We used the unnamed code with rVV10 to calculate the change in volume per atom, substitution energy and density of states near the Fermi level of 9 tantalum-doped crystals. The table shows the values.

| crystal | crystal structure | defect | change in volume (%) | substitution energy (eV) | DOS within 0.4 eV of the Fermi level (states/eV per atom) |
|---|---|---|---|---|---|
| TiTe2 | CdI2 type | Ta-doped, cell of 27 atoms | 0.21 | 1.2 | 0.6 |
| NbS2 | CdI2 type | Ta-doped, cell of 27 atoms | 0.15 | -0.1 | 0.5 |
| Hf3Te2S4 | P3m1 | Ta-doped, cell of 36 atoms | -1.18 | 2.3 | 0.3 |
| Zr2TiSe4S2 | P3m1 | Ta-doped, cell of 36 atoms | -1.32 | 1.7 | 0.4 |
| NbS3 | P-1 | Ta-doped, cell of 32 atoms | -0.11 | 0.2 | 0.2 |
| HfTe2 | CdI2 type | Ta-doped, cell of 27 atoms | -1.54 | 1.8 | 0.3 |
| NbWSe3S | Pmm2 | Ta-doped, cell of 24 atoms | 0.00 | 0.1 | 0.4 |
| PtSe2 | CdI2 type | Ta-doped, cell of 54 atoms | 1.29 | -0.2 | 0.3 |
| TiSe2 | R-3m | Ta-doped, cell of 36 atoms | 0.16 | 0.9 | 0.4 |

The substitution energy tends to be lower in crystals whose change in volume per atom is larger. An exception is Ta-doped TiTe2. Its change in volume per atom is larger than that of Ta-doped NbWSe3S (0.21 % against 0.00 %), but its substitution energy is higher: 1.2 eV against 0.1 eV. At 2.3 eV, the substitution energy of Ta-doped Hf3Te2S4 is the highest in the set. The substitution energy of Ta-doped PtSe2 is the lowest, at -0.2 eV. Crystals that contain tellurium (3 of them) have a mean substitution energy of 1.8 eV, compared with 0.4 eV for the others.

The defects carry no charge. Their energies refer to atoms exchanged with the pure elements.